Table of density and volume per atom for crystals of three elements

This table gives the density and volume per atom of 14 crystals of three elements as calculated with PBE in the unnamed plane-wave code. The mean atomic mass is given for reference and is obtained from the formula alone.

| crystal | density (g/cm³) | mean atomic mass (u) | volume per atom (Å³) |
|---|---|---|---|
| KBe5C2 (P6/mmm) | 1.72 | 13.52 | 13.03 |
| CaBe2O3 (R-3m) | 1.90 | 17.68 | 15.46 |
| CaMgSc3 (cubic perovskite) | 2.12 | 39.85 | 31.25 |
| ScAl3N4 (Pmn2_1) | 3.28 | 22.74 | 11.51 |
| Ga3InAs2 (P4/mmm) | 3.85 | 78.97 | 34.09 |
| TiGeSe4 (P-3m1) | 4.79 | 72.73 | 25.22 |
| Ba2TeSe (R-3m) | 4.97 | 120.31 | 40.23 |
| PtIrSi4 (P6/mmm) | 5.49 | 83.27 | 25.20 |
| Mg3PbO (Pm-3m) | 5.64 | 59.22 | 17.44 |
| GaGeSb2 (P6_3/mmc) | 6.42 | 96.47 | 24.95 |
| Hf3SnS4 (P3m1) | 6.42 | 97.80 | 25.28 |
| Al3Co2Ru (P-3m1) | 6.75 | 49.98 | 12.30 |
| Ta2Bi2O (P6/mmm) | 8.57 | 159.17 | 30.84 |
| Pd2IrSi2 (P4/mmm) | 9.89 | 92.25 | 15.48 |

In most pairs of crystals, the one with the higher mean atomic mass also has the higher density. The mean atomic mass of Ba2TeSe is higher than that of Al3Co2Ru, 120.31 u compared with 49.98 u, and still its density is lower: 4.97 g/cm³ for Ba2TeSe, 6.75 g/cm³ for Al3Co2Ru.

Why is Ba2TeSe less dense than Al3Co2Ru when its atoms are heavier? They take up more room, at 40.23 Å³ per atom against 12.30 Å³. Of all crystals in the table, Pd2IrSi2 has the highest density, at 9.89 g/cm³, and KBe5C2 the lowest, at 1.72 g/cm³.